**Density and longitudinal speed of sound for a set of crystals that contain gallium**

Below are 9 crystals that contain gallium. Their density and longitudinal speed of sound come from WC calculations run in SIESTA. The mean atomic mass needs no calculation of the crystal. It is fixed by the chemical formula.

```json
[
  {"crystal": "GaN", "structure": "rock salt", "density (g/cm³)": 7.219, "mean atomic mass (u)": 41.87, "longitudinal speed of sound (km/s)": 8.0},
  {"crystal": "Ga4As3P", "structure": "P-43m", "density (g/cm³)": 4.920, "mean atomic mass (u)": 66.83, "longitudinal speed of sound (km/s)": 5.1},
  {"crystal": "GaAs", "structure": "zinc blende", "density (g/cm³)": 5.172, "mean atomic mass (u)": 72.32, "longitudinal speed of sound (km/s)": 4.9},
  {"crystal": "Ga4Sb3P", "structure": "P-43m", "density (g/cm³)": 5.223, "mean atomic mass (u)": 84.39, "longitudinal speed of sound (km/s)": 4.4},
  {"crystal": "AlGa2", "structure": "fluorite", "density (g/cm³)": 4.697, "mean atomic mass (u)": 55.48, "longitudinal speed of sound (km/s)": 3.7},
  {"crystal": "GaIn3Sb4", "structure": "P-43m", "density (g/cm³)": 5.559, "mean atomic mass (u)": 112.65, "longitudinal speed of sound (km/s)": 3.6},
  {"crystal": "AlGaAg2Te4", "structure": "I-4", "density (g/cm³)": 5.669, "mean atomic mass (u)": 102.86, "longitudinal speed of sound (km/s)": 3.6},
  {"crystal": "GaInAg2Te4", "structure": "I-4", "density (g/cm³)": 5.882, "mean atomic mass (u)": 113.84, "longitudinal speed of sound (km/s)": 3.4},
  {"crystal": "AlGaBi2", "structure": "P3m1", "density (g/cm³)": 6.580, "mean atomic mass (u)": 128.67, "longitudinal speed of sound (km/s)": 3.3}
]
```

Crystals with a higher mean atomic mass mostly have a lower longitudinal speed of sound, though not in every case. One case against the tendency: GaAs has a mean atomic mass of 72.32 u and AlGa2 one of 55.48 u, but the longitudinal speed of sound of GaAs (4.9 km/s) is higher than that of AlGa2 (3.7 km/s). Taking only the 3 crystals that contain aluminium, the mean longitudinal speed of sound comes to 3.5 km/s, against 4.9 km/s for the remaining ones.